### A table of computed mean nearest-neighbour distance and surface energy for films with (110) faces that contain carbon

We report the mean nearest-neighbour distance and surface energy of 18 films with (110) faces that contain carbon. All values were computed with PET-OMAD-S in UPET.

```
crystal        crystal structure    film  mean nearest-neighbour distance (Å)  surface energy (J/m²)
Ta2Nb4C3(110)               C2/m   8.9 Å                                 2.13                   2.99
Ta2CN(110)                Cmc2_1   8.2 Å                                 2.12                   2.88
Nb6C5(110)                  C2/m  13.5 Å                                 2.10                   2.79
Hf6C5(110)                  C2/m   4.7 Å                                 2.14                   2.67
TiTaC(110)                  Imma   6.5 Å                                 2.09                   2.33
Si4GeC(110)                  P-1   9.2 Å                                 2.01                   1.79
HfTaC2(110)               P4/mmm  11.3 Å                                 2.20                   1.74
HfTa2C3(110)              I4/mmm   6.7 Å                                 2.18                   1.74
Hf2CN(110)                P4/mmm   6.8 Å                                 2.23                   1.72
TiNbC2(110)               P4/mmm   8.8 Å                                 2.13                   1.71
Si3Ge2C3(110)               Fmm2   7.1 Å                                 1.94                   1.71
Zr2CN(110)                P4/mmm   7.0 Å                                 2.25                   1.65
ZrHfCN(110)               P4/mmm   9.2 Å                                 2.21                   1.59
HfNbCN(110)               P4/mmm   4.5 Å                                 2.13                   1.54
HfTi2CN2(110)             I4/mmm   4.4 Å                                 2.06                   1.49
TaVC2(110)                P4/mmm  10.9 Å                                 2.08                   1.42
Nb2SiC(110)               P4/mmm   9.7 Å                                 2.26                   0.48
NaC(110)                I4_1/acd   7.1 Å                                 1.89                   0.45
```

The mean nearest-neighbour distance reaches its maximum of 2.26 Å for Nb2SiC(110). Its minimum, 1.89 Å, belongs to NaC(110). In this set, the surface energy does not follow the mean nearest-neighbour distance in any clear way. The mean nearest-neighbour distance barely separates Hf6C5(110) (2.14 Å) from HfNbCN(110) (2.13 Å). The surface energy does, with 2.67 J/m² against 1.54 J/m².